Minimum direct gaps of crystals of three elements

Listed are 13 crystals of three elements and their minimum direct gaps. The calculations used GLLB-SC and were carried out in GPAW 26.7.0. Before these calculations, the structures had been relaxed with r2SCAN. The mean atomic mass comes from the formula alone, not from the calculations.

<table>
<tr><th>crystal</th><th>structure</th><th>mean atomic mass (u)</th><th>minimum direct gap (eV)</th></tr>
<tr><td>Ge2SnSe3</td><td>Cm</td><td>83.48</td><td>0.62</td></tr>
<tr><td>CaCd2As2</td><td>P-3m1</td><td>82.95</td><td>0.84</td></tr>
<tr><td>NaBiTe2</td><td>I4_1/amd</td><td>121.79</td><td>1.14</td></tr>
<tr><td>MgSnSe3</td><td>R-3</td><td>75.99</td><td>1.24</td></tr>
<tr><td>Si2PbC3</td><td>P6_3mc</td><td>49.90</td><td>1.56</td></tr>
<tr><td>YSc2N3</td><td>C2/m</td><td>36.81</td><td>1.73</td></tr>
<tr><td>Nb2SnO6</td><td>P-3m1</td><td>44.50</td><td>2.02</td></tr>
<tr><td>TiCoSb</td><td>half-Heusler</td><td>76.19</td><td>2.24</td></tr>
<tr><td>Al3InAs4</td><td>P-43m</td><td>61.93</td><td>2.36</td></tr>
<tr><td>GaAgO2</td><td>R-3m</td><td>52.40</td><td>2.78</td></tr>
<tr><td>PbTiO3</td><td>I4/m</td><td>60.61</td><td>3.70</td></tr>
<tr><td>Sr2TiO4</td><td>I4/mmm</td><td>41.01</td><td>4.20</td></tr>
<tr><td>ZrSi3O8</td><td>Fmm2</td><td>25.29</td><td>8.95</td></tr>
</table>

At one end of the minimum direct gap column stands ZrSi3O8 with 8.95 eV. At the other end stands Ge2SnSe3 with 0.62 eV. Crystals with a larger minimum direct gap tend to have a lower mean atomic mass. Not every crystal fits. PbTiO3 has the larger minimum direct gap (3.70 eV, against 1.73 eV for YSc2N3) but the higher mean atomic mass (60.61 u, against 36.81 u). TiCoSb and Si2PbC3 also go against the tendency. TiCoSb has the larger minimum direct gap (2.24 eV against 1.56 eV), yet its mean atomic mass is higher than that of Si2PbC3: 76.19 u against 49.90 u. Of the crystals listed, 5 contain oxygen. Their mean minimum direct gap is 4.33 eV, while the remaining crystals average 1.47 eV.